For 10 crystals of space group P3m1 I computed the maximum zone-centre phonon frequency without LO shift, volume per atom and minimum optical phonon frequency with PBEsol in the unnamed code, and the results are collected in the table below.

\begin{tabular}{lrrr}
\hline
crystal & max. phonon at Γ, no LO shift (cm⁻¹) & volume per atom (Å³) & min. optical phonon at Γ (cm⁻¹) \\
\hline
TiWSiC3 & 782.3 & 11.9 & 70 \\
MgVN2 & 679.4 & 10.2 & -243 \\
Ga2InAs3 & 253.7 & 24.5 & 43 \\
Si5GeSn2 & 453.7 & 23.6 & 31 \\
ZrSi7C8 & 909.5 & 11.0 & -41 \\
GaB2As3 & 657.8 & 16.3 & 72 \\
Al5GaP3N3 & 716.3 & 14.9 & 59 \\
AlGa2InAs4 & 360.9 & 24.0 & 39 \\
In2TlP3 & 321.0 & 26.0 & 38 \\
Si2Ge & 484.7 & 20.8 & 72 \\
\hline
\end{tabular}

As a rough rule in this table, the maximum zone-centre phonon frequency without LO shift is lower for crystals whose volume per atom is larger, although not every pair follows it. This does not hold for TiWSiC3 and MgVN2: the volume per atom of TiWSiC3 is larger (11.9 Å³ compared with 10.2 Å³), but its maximum zone-centre phonon frequency without LO shift is higher, 782.3 cm⁻¹ against 679.4 cm⁻¹. In2TlP3 has the largest volume per atom in the table at 26.0 Å³, while MgVN2 has the smallest at 10.2 Å³.

In the phonon table, any negative frequency should be read as an imaginary one. An imaginary frequency means the structure is not stable in this form.